### A survey of density of states near the Fermi level and work function in films with (110) faces that contain niobium

The table below lists the calculated density of states near the Fermi level and work function of 7 films with (110) faces that contain niobium. All values were obtained with PBEsol in SIESTA 5.4.2. Before these calculations, the structures were relaxed with a different method, PBE.

```
crystal	crystal structure	film	DOS within 0.2 eV of the Fermi level (states/eV per atom)	work function (eV)
Nb6C5(110)	C2/m	13.6 Å	0.44	2.8
TaNbC2(110)	P4/mmm	4.5 Å	0.36	3.3
Hf2NbSi6(110)	–	11 Å, Nb at the surface	0.45	3.6
NbVBC(110)	–	8 Å, Nb at the surface	0.37	4.1
Nb(110)	bcc	14.0 Å	1.42	4.2
NbAlCo2(110)	P4/mmm	7.9 Å	1.12	4.3
NbW6(110)	C2/m	4.4 Å	1.06	4.3
```

The density of states near the Fermi level ranges from 0.36 states/eV per atom for TaNbC2(110) to 1.42 states/eV per atom for Nb(110). As a rule, though not without exceptions, the work function rises with the density of states near the Fermi level. The tendency does not hold everywhere. For Nb(110), the density of states near the Fermi level is 1.42 states/eV per atom, above the 1.06 states/eV per atom of NbW6(110), but the work function of Nb(110), 4.2 eV, is smaller than that of NbW6(110), 4.3 eV. The 3 crystals that contain carbon have a mean density of states near the Fermi level of 0.39 states/eV per atom, the others one of 1.01 states/eV per atom.